## Mean nearest-neighbour distance and work function across films with (10-10) faces

For 17 films with (10-10) faces the mean nearest-neighbour distance and work function were computed with r2SCAN, using the unnamed code, and the results are listed below.

| crystal | crystal structure | film | mean nearest-neighbour distance (Å) | work function (eV) |
|---|---|---|---|---|
| NbSiC2(10-10) | P6_3mc | 13.7 Å | 1.9252 | 3.878 |
| WN(10-10) | wurtzite | 9.9 Å | 1.9804 | 4.867 |
| Zr2TaN3(10-10) | – | 8 Å, Ta at the surface | 2.1872 | 3.852 |
| NiCu(10-10) | R-3m | 6.4 Å | 2.4100 | 4.782 |
| CuPd(10-10) | – | 9 Å, Cu at the surface | 2.5315 | 4.768 |
| HfGaNi(10-10) | P-62m | 17.6 Å | 2.5382 | 4.051 |
| NiRu4(10-10) | – | 12 Å, Ni at the surface | 2.5654 | 5.050 |
| CoRe2Mo(10-10) | – | 9 Å, Mo at the surface | 2.5957 | 4.159 |
| Ru(10-10) | – | 12 Å, Ru at the surface | 2.6172 | 4.810 |
| InCuAuSn(10-10) | – | 7 Å, In at the surface | 2.6339 | 3.946 |
| Ti(10-10) | – | 13 Å, Ti at the surface | 2.6417 | 3.501 |
| BaCu(10-10) | P6_3/mmc | 3.9 Å | 2.7098 | 2.695 |
| RhPb(10-10) | P6/mmm | 11.4 Å | 2.7415 | 4.094 |
| Ta6Nb(10-10) | R-3 | 10.6 Å | 2.7649 | 4.396 |
| CaGa2(10-10) | – | 8 Å, Ga at the surface | 2.8268 | 4.624 |
| CaGaSn(10-10) | – | 8 Å, Sn at the surface | 2.8661 | 4.685 |
| InSn(10-10) | NiAs type | 12.0 Å | 2.9833 | 4.076 |

Looking at the work function, the range runs from 2.695 eV for BaCu(10-10) up to 5.050 eV for NiRu4(10-10). I could not see any consistent connection between the work functions and the mean nearest-neighbour distances in this set. WN(10-10) and NiCu(10-10) have nearly the same work function (4.867 eV and 4.782 eV), but their mean nearest-neighbour distances differ clearly, at 1.9804 Å and 2.4100 Å.